Computed formation energy and mean nearest-neighbour distance of crystals of space group P4/mmm

This table collects calculated formation energy and mean nearest-neighbour distance for 12 crystals of space group P4/mmm. The method throughout is r2SCAN, and the program is the unnamed code.

```
crystal    formation energy (eV/atom)  mean nearest-neighbour distance (Å)
Ba2RuSnO6                       -2.19                               2.1870
HfNbCN                          -1.27                               2.2460
BaSrZr2O6                       -3.57                               2.2594
Y2NiSiS6                        -1.01                               2.4071
TiNiSi2                         -0.48                               2.5809
KNaTa2S6                        -1.12                               2.6082
Na4Cd2CS2                       -0.17                               2.6088
VAl2Ge                          -0.06                               2.7222
HfAlPd6                         -0.76                               2.7438
Cs2AuPBr6                       -1.08                               2.8401
InAg6Sn                          0.01                               2.9411
CuSn3                            0.25                               2.9569
```

The largest mean nearest-neighbour distance in the table belongs to CuSn3 (2.9569 Å). The smallest mean nearest-neighbour distance belongs to Ba2RuSnO6 (2.1870 Å). As a rule, crystals with a higher formation energy also have a larger mean nearest-neighbour distance, though the tendency is not strict. Compare TiNiSi2 with Cs2AuPBr6: the formation energy of TiNiSi2 is higher (-0.48 eV/atom against -1.08 eV/atom), while its mean nearest-neighbour distance is smaller (2.5809 Å against 2.8401 Å). This runs against the tendency.